Calculated band gap and effective hole mass of crystals of four elements

The table covers 15 crystals of four elements. Each row gives band gap and effective hole mass as calculated with PBEsol, using FLEUR. The structures come from an earlier relaxation with r2SCAN, not with the method used here.

```
crystal     structure  band gap (eV)  hole mass (mₑ)
InTlTeS4          I-4          1.006            1.95
Si2SnPbO8        Cmmm          0.967            1.43
LiScAg2Cl6      Fm-3m          1.498            1.36
Ca2ZrTiO6       Fm-3m          2.442            1.22
ScCuSeS          Pmm2          1.121            1.08
LiZrAlPd        F-43m          0.836            0.88
NbCu3Se2S2       Cmm2          1.435            0.65
YScInN3          I4mm          0.590            0.40
ScTaSn2O6       Fm-3m          1.783            0.38
Lu2ScInN4       I-4m2          0.592            0.34
BeCdSeS          Pmm2          1.433            0.34
NaLi2LaSb2      P-3m1          0.311            0.33
CsPbIF2        P4/mmm          2.041            0.26
ScAg2BiS4        P2/m          0.685            0.23
AlGaAsP           R3m          1.178            0.22
```

The band gap tells you little about the effective hole mass here. The two show no clear link in this table. The effective hole mass is largest for InTlTeS4, at 1.95 mₑ, and smallest for AlGaAsP, at 0.22 mₑ. This kind of calculation leaves open whether each of these crystals can be made, and a few of them exist only on paper.